Calculated values (PBE+D3, GPAW) of the band gaps for 13 crystals of three elements follow. Relaxation of the structures was done first, with LDA. No calculation lies behind the mean atomic mass. The formula fixes it.

```
crystal,structure,band gap (eV),mean atomic mass (u)
LiSi2N3,Cmc2_1,5.2,17.5
Si3GeO8,Immm,4.1,23.7
SiGeO4,I4_1md,3.3,27.5
Li5AgCl6,C2/m,3.8,29.6
Mg3SeS2,P-3m1,2.1,36.0
Al3AsP2,Imm2,1.4,36.3
Al2AsP,P3m1,1.3,40.0
Al2AsP,P-4m2,1.2,40.0
Zn3SeS2,Cc,2.1,56.5
MgZnSe2,P6_3mc,1.8,61.9
GaIn2P3,Imm2,1.1,65.4
GaInSb2,P3m1,0.0,107.0
InTlSe2,I4/mcm,0.0,119.3
```

The mean band gap is 4.2 eV among the 3 crystals that contain silicon and 1.5 eV among the rest. Where the mean atomic mass is higher, the band gap is mostly smaller. An exception: Zn3SeS2, with mean atomic mass 56.5 u, has a band gap of 2.1 eV, while Al3AsP2, with mean atomic mass 36.3 u, has 1.4 eV. So Zn3SeS2 has the higher mean atomic mass, but its band gap is larger.